## Calculated defect formation energy, outward shift of the neighbours and maximum shift of a host atom of point defects in crystals that contain hafnium

For 8 point defects in crystals that contain hafnium, the defect formation energy, outward shift of the neighbours and maximum shift of a host atom given below were calculated at the PET-OMAD-S level using UPET.

```
crystal	crystal structure	defect	defect formation energy (eV)	mean outward shift of neighbours (Å)	max. shift of a host atom (Å)
Hf3Si2	P4/mbm	Hf vacancy (6-fold site), cell of 29 atoms	3.9	-0.042	0.092
ZrHf2SeS5	–	S vacancy (site 1 of 3), sheet, cell of 35 atoms	2.8	0.402	0.415
Zr4HfTiSi4	P4/m	Zr vacancy, cell of 29 atoms	4.2	-0.035	0.096
Hf5CN4	R-3m	N vacancy (site 2 of 2), cell of 29 atoms	3.6	0.036	0.061
HfSi	Pnma	Hf vacancy, cell of 31 atoms	1.6	-0.078	0.107
Zr2Hf2CN3	P-6m2	N-on-C antisite, cell of 32 atoms	-2.4	0.002	0.028
Hf8C5	R-3m	C vacancy (site 3 of 3), cell of 25 atoms	2.1	0.061	0.062
Hf2Ti2NbN5	R3m	N vacancy (site 1 of 5), cell of 39 atoms	3.1	0.045	0.095
```

No clear relation between maximum shift of a host atom and defect formation energy is evident in this table. The maximum shift of a host atom ranges from 0.028 Å for the N-on-C antisite in Zr2Hf2CN3 to 0.415 Å for the S vacancy in ZrHf2SeS5. A mean maximum shift of a host atom of 0.050 Å is found for the 3 entries that contain carbon, as against 0.161 Å for the others.